## Crystals that contain gallium: band gap and volume per atom

The table below gives the band gap and volume per atom of 15 crystals that contain gallium, calculated with r2SCAN+rVV10 in the unnamed plane-wave code. The mean atomic mass listed here requires no calculation beyond averaging the atomic masses in the formula.

```
crystal,structure,mean atomic mass (u),band gap (eV),volume per atom (Å³)
AlGa4In3P8,Pm,56.1,1.59,22.0
ScAl3Ga2N6,C2/m,29.1,3.41,9.1
Sc3AlGa4O12,P1,31.6,3.84,11.2
Ga4GeTe7,P-3m1,103.7,0.00,27.2
Ga3AlN4,P3m1,36.5,2.80,11.1
VGa3O7,R3m,33.8,3.71,11.8
Ga3Tl3TeSe5,Cm,112.1,0.51,28.5
Hf2GaC,R-3m,109.7,0.00,16.0
Ga3InSb3As,Amm2,95.5,0.00,28.5
GaBiO3,R3c,65.3,3.53,11.9
LiGaS2,I-42d,35.2,3.63,19.7
Ga2PN,Amm2,46.1,0.00,18.0
AlGa2N3,Fmm2,34.7,1.57,12.4
ScAlGa2O6,P1,30.7,3.83,10.7
V3Ga3N8,P-6,33.9,0.20,12.8
```

The 4 crystals that contain oxygen have a mean band gap of 3.73 eV, against 1.25 eV for the rest. Crystals with a larger band gap tend, on the whole, to have a lower mean atomic mass. One departure from the trend involves GaBiO3 and V3Ga3N8. The band gap is 3.53 eV for GaBiO3 and 0.20 eV for V3Ga3N8, whereas the mean atomic mass is 65.3 u and 33.9 u respectively, so the mean atomic mass of GaBiO3 is higher despite its larger band gap.